# Table of volume per atom, band gap and formation energy for crystals that contain zirconium

Each row gives the calculated volume per atom, band gap and formation energy for one of 9 crystals that contain zirconium. The calculations used r2SCAN+rVV10, run in the unnamed code.

| crystal | structure | volume per atom (Å³) | band gap (eV) | formation energy (eV/atom) |
|---|---|---|---|---|
| ZrCuGe2 | P4/nmm | 16.3 | 0.0 | −0.5401 |
| ZrC | WC type | 13.5 | 0.0 | −0.3118 |
| ZrNiGe | P6_3mc | 15.7 | 0.0 | −0.8474 |
| ZrTi5 | P-62m | 18.2 | 0.0 | 0.0273 |
| ZrSiC2 | Cm | 12.9 | 0.7 | −0.1676 |
| Zr3TiNi4Ge4 | P-43m | 16.1 | 0.8 | −0.8278 |
| Sr3Zr2O7 | I4/mmm | 14.8 | 3.8 | −3.5157 |
| ZrTiSn2O6 | R3m | 13.4 | 2.3 | −2.6057 |
| ZrTiPb2O6 | R3m | 13.4 | 3.0 | −2.6776 |

The formation energy and the band gap broadly move in opposite directions across the table. ZrSiC2 and ZrNiGe depart from this. ZrSiC2 has the higher formation energy (−0.1676 eV/atom against −0.8474 eV/atom), yet its band gap is larger (0.7 eV against 0.0 eV).